Maximum atomic spin moment, gap between filled and empty levels, change in volume per atom and distance to the site's neighbours across phosphorus-doped crystals

For 6 phosphorus-doped crystals the maximum atomic spin moment, gap between filled and empty levels, change in volume per atom and distance to the site's neighbours were computed with PBE, using the unnamed plane-wave code, and the results are listed below.

| crystal | crystal structure | defect | max. spin moment of an atom (μB) | gap between filled and empty levels (eV) | change in volume (%) | mean distance to neighbours (Å) |
|---|---|---|---|---|---|---|
| BaSr2MgGe2O8 | P-3m1 | P-doped, cell of 28 atoms | 0.298 | 0.000 | 4.491 | 2.20 |
| HfO2 | Pca2_1 | P-doped, cell of 24 atoms | 0.359 | 0.593 | 4.010 | 2.47 |
| Y2O3 | C2/m | P-doped, cell of 30 atoms | 0.424 | 0.263 | 3.226 | 2.73 |
| Zn3CdO4 | P3m1 | P-doped, cell of 48 atoms | 0.272 | 0.000 | 2.402 | 2.30 |
| MgCdS2 | P3m1 | P-doped, cell of 36 atoms | 0.272 | 0.000 | 0.205 | 2.53 |
| SnSe2 | I-42d | P-doped, cell of 30 atoms | 0.433 | 0.474 | -1.782 | 2.55 |

If you compare maximum atomic spin moments and gaps between filled and empty levels, the crystals with the larger maximum atomic spin moments mostly also have the larger gaps between filled and empty levels. The trend does not hold everywhere. P-doped Y2O3 has a larger maximum atomic spin moment than P-doped HfO2 (0.424 μB vs. 0.359 μB), and still its gap between filled and empty levels (0.263 eV) is smaller than that of P-doped HfO2 (0.593 eV).